### The defect formation energy and maximum shift of a host atom of point defects in crystals that contain zirconium

The table lists 8 point defects in crystals that contain zirconium with their defect formation energy and maximum shift of a host atom. All values were calculated with PET-OMat-S in UPET.

```
crystal     crystal structure                                                                 defect  defect formation energy (eV)  max. shift of a host atom (Å)
Zr                        hcp                                      Zr interstitial, cell of 37 atoms                          3.54                           0.43
ZrTaCu                   I4mm                                           Zr vacancy, cell of 26 atoms                          1.91                           0.22
ScZrGa2Ge2               Amm2                                           Sc vacancy, cell of 35 atoms                          2.68                           0.13
ZrTa2C3                  Pmmn                                           Zr vacancy, cell of 23 atoms                          5.75                           0.10
ZrHf3C2N2                  Pm                    N vacancy (next to 4 Hf and 2 Zr), cell of 31 atoms                          3.41                           0.07
ZrHfTiN3                 P2/m                      Zr-on-Ti antisite (site 2 of 2), cell of 24 atoms                         -0.05                           0.05
ZrW2                 I4_1/amd  Zr vacancy, −2.4% biaxial strain in the (001) plane, cell of 23 atoms                          4.88                           0.04
ZrHf2CN2                 P3m1                                    Hf-on-Zr antisite, cell of 24 atoms                         -0.04                           0.03
```

Here the defect formation energy and the maximum shift of a host atom seem unrelated. Neither tracks the other in a clear way. Of the crystals in the table, 3 contain nitrogen. They average 0.05 Å in maximum shift of a host atom. The remaining crystals average 0.18 Å. The largest maximum shift of a host atom belongs to the Zr interstitial in Zr, at 0.43 Å. The smallest belongs to the Hf-on-Zr antisite in ZrHf2CN2, at 0.03 Å.

The defects carry no charge. Their energies refer to the pure elements as the source and sink of atoms.